**Calculated densities of states near the Fermi level of crystals of space group I4mm**

So far, 9 crystals of space group I4mm have been calculated with PW91 in SIESTA, and their densities of states near the Fermi level are listed in the table. Before these calculations, all structures were relaxed with PBEsol. The mean atomic mass is not a calculated result but follows from the formula.

| crystal | DOS within 0.2 eV of the Fermi level (states/eV per atom) | mean atomic mass (u) |
|---|---|---|
| HfRuMoN3 | 0.765 | 70 |
| BaRh2AsP | 0.635 | 90 |
| BaSrRuO4 | 0.535 | 56 |
| BaSrIrO4 | 0.531 | 69 |
| ZrIrSi3 | 0.394 | 74 |
| CaIrSi3 | 0.374 | 63 |
| ZrHfNbN3 | 0.359 | 67 |
| LaIrSi3 | 0.320 | 83 |
| Hf2TiCN2 | 0.316 | 74 |

At 0.765 states/eV per atom, the density of states near the Fermi level of HfRuMoN3 is the highest in the set, while Hf2TiCN2 comes lowest with 0.316 states/eV per atom. As far as this table goes, knowing the density of states near the Fermi level says little about the mean atomic mass. Of the crystals listed, 3 contain silicon. Their mean density of states near the Fermi level is 0.363 states/eV per atom, while the remaining ones average 0.523 states/eV per atom.